## Calculated density, formation energy and mean nearest-neighbour distance of crystals of space group Pm

We collect here the density, formation energy and mean nearest-neighbour distance of 14 crystals of space group Pm. Each value was computed with vdW-DF-cx using SIESTA.

| crystal | density (g/cm³) | formation energy (eV/atom) | mean nearest-neighbour distance (Å) |
|---|---|---|---|
| LiNbAlBiO6 | 6.042 | −2.533 | 1.958 |
| Mg3Zn2CdO6 | 4.434 | −2.084 | 2.001 |
| NbAlBr2N2 | 4.894 | −1.174 | 2.199 |
| ZrTi3Si4 | 4.647 | −0.842 | 2.513 |
| TiPt3Si3Ge | 10.409 | −0.565 | 2.469 |
| ZrTa3Si3Ge | 10.222 | −0.458 | 2.538 |
| ZrTiH2 | 5.168 | −0.451 | 1.909 |
| HfTiH2 | 8.562 | −0.439 | 1.899 |
| Ni2IrSi2Ge | 9.427 | −0.385 | 2.388 |
| AgAuPdSn | 12.323 | −0.203 | 2.844 |
| PtWTe2Se2 | 9.254 | −0.090 | 2.574 |
| InAg9AuSn | 10.798 | −0.030 | 2.902 |
| InAg9AuBi | 11.183 | 0.005 | 2.902 |
| PtReTe2Se2 | 9.521 | 0.014 | 2.581 |

Where the density is higher, the mean nearest-neighbour distance is usually larger as well. One exception concerns HfTiH2 and ZrTi3Si4. Of the two, HfTiH2 has the higher density, at 8.562 g/cm³ compared with 4.647 g/cm³. Its mean nearest-neighbour distance of 1.899 Å is nevertheless smaller than the 2.513 Å found for ZrTi3Si4.